The table lists 10 films that contain selenium. For each, the work function and density of states near the Fermi level come from PBEsol calculations run in Quantum ESPRESSO.

\begin{tabular}{lrrrr}
\hline
crystal & crystal structure & film & work function (eV) & DOS within 0.2 eV of the Fermi level (states/eV per atom) \\
\hline
HfSe(11-20) & – & 9 Å, Se at the surface & 3.605 & 0.6 \\
TlNi2SeS(101) & – & 7 Å, Se at the surface & 4.427 & 1.0 \\
Zr4SeN4O(001) & – & 8 Å, Se at the surface & 4.625 & 0.1 \\
Pt2Te3Se(010) & Cm & 8.0 Å & 4.939 & 0.6 \\
FeSe(10-10) & – & 10 Å, Se at the surface & 4.982 & 1.1 \\
CdSe(110) & – & 8 Å, Se at the surface & 5.014 & 0.1 \\
Ru2SeO3(100) & – & 9 Å, Se at the surface & 5.060 & 0.6 \\
Ag3SeO2(101) & – & 8 Å, Se at the surface & 5.193 & 0.4 \\
Ti3SeO5(100) & – & 14 Å, Se at the surface & 5.528 & 0.3 \\
CsSeO4(001) & I4\_1/amd & 7.3 Å & 7.286 & 1.3 \\
\hline
\end{tabular}

The work function does not follow the density of states near the Fermi level in any clear way in this set.